The table lists the maximum zone-centre phonon frequency without LO shift, lattice parameter a, longitudinal speed of sound and elastic constant C11 of 12 crystals with the rock-salt structure that contain nitrogen, calculated with SevenNet-l3i5 in SevenNet.

| crystal | max. phonon at Γ, no LO shift (cm⁻¹) | a (Å) | longitudinal speed of sound (km/s) | C11 (GPa) |
|---|---|---|---|---|
| ThN | 247 | 5.175 | 4.8 | 284.6 |
| LaN | 132 | 5.307 | 5.3 | 162.4 |
| HfN | 439 | 4.537 | 5.5 | 487.9 |
| InN | 263 | 4.711 | 5.7 | 252.4 |
| NbN | 372 | 4.453 | 6.8 | 523.4 |
| GaN | 114 | 4.275 | 6.9 | 272.3 |
| YN | 229 | 4.921 | 7.2 | 285.4 |
| ZrN | 452 | 4.615 | 7.5 | 467.1 |
| VN | 111 | 4.125 | 7.9 | 544.7 |
| TiN | 486 | 4.251 | 9.4 | 509.5 |
| ScN | 303 | 4.511 | 9.5 | 376.6 |
| AlN | 383 | 4.064 | 11.1 | 390.5 |

The longitudinal speed of sound was highest for AlN, with 11.1 km/s, and lowest for ThN, with 4.8 km/s. Crystals with a larger lattice parameter a mostly had a lower longitudinal speed of sound. YN and HfN went against this tendency. YN had the larger lattice parameter a (4.921 Å against 4.537 Å), yet its longitudinal speed of sound (7.2 km/s) was higher than that of HfN (5.5 km/s). The lattice parameter a hardly differed between HfN (4.537 Å) and ScN (4.511 Å), while the longitudinal speed of sound did: 5.5 km/s against 9.5 km/s. The series AlN 11.1 km/s, GaN 6.9 km/s, InN 5.7 km/s differed in one element only, taken down a group, and the longitudinal speed of sound dropped at each step.